# Calculated density and maximum zone-centre phonon frequency without LO shift of crystals that contain silicon

In the following table, 9 crystals that contain silicon are compared by their density and maximum zone-centre phonon frequency without LO shift, each value calculated with r2SCAN in GPAW.

<table>
<tr><th>crystal</th><th>structure</th><th>density (g/cm³)</th><th>max. phonon at Γ, no LO shift (cm⁻¹)</th></tr>
<tr><td>HfNiSi</td><td>half-Heusler</td><td>9.23</td><td>308</td></tr>
<tr><td>SrAuSi3</td><td>I4mm</td><td>6.27</td><td>351</td></tr>
<tr><td>RuSi2</td><td>fluorite</td><td>5.79</td><td>258</td></tr>
<tr><td>SiGe2Sn</td><td>I-42d</td><td>4.91</td><td>394</td></tr>
<tr><td>ZrBeSi</td><td>P6_3/mmc</td><td>4.88</td><td>678</td></tr>
<tr><td>TiSi</td><td>P4/nmm</td><td>4.19</td><td>283</td></tr>
<tr><td>Si2GeC</td><td>I-42d</td><td>3.90</td><td>704</td></tr>
<tr><td>SiGe</td><td>P3m1</td><td>3.89</td><td>417</td></tr>
<tr><td>NaLiSiH6</td><td>F-43m</td><td>1.25</td><td>1987</td></tr>
</table>

A tendency can be seen for the maximum zone-centre phonon frequency without LO shift to be lower in crystals whose density is higher. An exception to the tendency is found in HfNiSi and RuSi2, where the density is higher for HfNiSi (9.23 g/cm³ versus 5.79 g/cm³) while the maximum zone-centre phonon frequency without LO shift of HfNiSi is higher (308 cm⁻¹ versus 258 cm⁻¹).

Another counterexample is provided by SrAuSi3 and TiSi. With 6.27 g/cm³, SrAuSi3 has a higher density than TiSi, which has 4.19 g/cm³, but the maximum zone-centre phonon frequency without LO shift of SrAuSi3, 351 cm⁻¹, is higher than that of TiSi, 283 cm⁻¹. The density spans from 1.25 g/cm³ for NaLiSiH6 up to 9.23 g/cm³ for HfNiSi.